**Calculated minimum direct gap and lattice parameter a of crystals with the rock-salt structure**

The following table covers 8 crystals with the rock-salt structure. Their minimum direct gap and lattice parameter a are not measured values but results of MS2 calculations that I carried out with GPAW 26.7.0. The column of mean atomic masses is derived from the formulas alone.

```
crystal,minimum direct gap (eV),mean atomic mass (u),a (Å)
LiCl,7.342,21.2,5.0858
KF,6.619,29.0,5.3189
SrO,3.683,51.8,5.1653
AgCl,3.268,71.7,5.5395
KI,4.669,83.0,7.0851
PbS,0.397,119.6,5.9373
TlCl,2.402,119.9,6.3914
PbSe,0.314,143.1,6.1224
```

Where one crystal has a higher mean atomic mass than another, its lattice parameter a is in most cases larger too. The tendency does not hold for PbSe and KI. The mean atomic mass is 143.1 u for PbSe and 83.0 u for KI, so it is higher for PbSe, whereas the lattice parameter a of PbSe (6.1224 Å) is smaller than that of KI (7.0851 Å). The lattice parameter a ranges from 5.0858 Å for LiCl to 7.0851 Å for KI.